### Table of calculated band gap and shortest interatomic distance for crystals with the cubic perovskite structure

We calculated the band gap and shortest interatomic distance of 7 crystals with the cubic perovskite structure using PBE as implemented in the unnamed plane-wave code, and the results are collected in the following table. The mean atomic mass is not a calculated result but follows directly from the chemical formula.

```
crystal  band gap (eV)  shortest distance (Å)  mean atomic mass (u)
PbTiO3             1.7                  1.983                    61
TlPbF3             1.9                  2.427                    94
MnTlBr3            0.9                  2.676                   100
KTaO3              2.2                  2.011                    54
CaTiO3             1.9                  1.941                    27
RbSrBr3            3.9                  2.999                    83
KMnBr3             0.9                  2.682                    67
```

Of all entries, RbSrBr3 shows the largest shortest interatomic distance, 2.999 Å, and CaTiO3 the smallest, 1.941 Å. A larger shortest interatomic distance is mostly found in crystals whose mean atomic mass is also higher.

For TlPbF3 and KMnBr3 the tendency does not hold. With 94 u, the mean atomic mass of TlPbF3 is higher than the 67 u of KMnBr3, yet its shortest interatomic distance, 2.427 Å, is smaller than 2.682 Å. Averaged over the 3 crystals that contain oxygen, the shortest interatomic distance is 1.978 Å, compared with 2.696 Å for the others.